Outward shift of the neighbours and density of states near the Fermi level, calculated with PBE in CP2K 2026.2, for 11 germanium vacancies. Values are below.

\begin{tabular}{lrrrr}
\hline
crystal & crystal structure & defect & mean outward shift of neighbours (Å) & DOS within 0.4 eV of the Fermi level (states/eV per atom) \\
\hline
WSiGe & I4mm & Ge vacancy, cell of 26 atoms & -0.041 & 0.34 \\
Ge2Sn & P3m1 & Ge vacancy (next to 1 Ge and 3 Sn), cell of 23 atoms & -0.267 & 0.26 \\
Si3Ge5Sn2 & R3m & Ge vacancy (site 5 of 5), cell of 29 atoms & -0.540 & 0.24 \\
Si4Ge6SnPb & Pm & Ge vacancy (site 6 of 6), cell of 23 atoms & -0.286 & 0.24 \\
Ge & diamond & Ge vacancy, cell of 31 atoms & -0.343 & 0.24 \\
Si2Ge3Sn & P3m1 & Ge vacancy (next to 4 Si), cell of 23 atoms & -0.625 & 0.24 \\
Ge7Sn & Amm2 & Ge vacancy (site 2 of 5), cell of 31 atoms & -0.461 & 0.21 \\
Ge3C & P3m1 & Ge vacancy (site 6 of 6), cell of 31 atoms & -0.004 & 0.19 \\
Si3Ge2SnC2 & P3m1 & Ge vacancy (3-fold site), cell of 31 atoms & -0.584 & 0.18 \\
Ge11Pb & P3m1 & Ge vacancy (site 5 of 11), cell of 47 atoms & -0.223 & 0.17 \\
Si2GeC & P3m1 & Ge vacancy (site 3 of 3), cell of 35 atoms & -0.538 & 0.16 \\
\hline
\end{tabular}

Outward shift of the neighbours shows no clear dependence on density of states near the Fermi level in these rows. The Ge vacancy in WSiGe has the highest density of states near the Fermi level in the table, 0.34 states/eV per atom. The Ge vacancy in Si2GeC has the lowest, 0.16 states/eV per atom. Average density of states near the Fermi level: 0.18 states/eV per atom over the 3 crystals that contain carbon, 0.24 states/eV per atom over all others.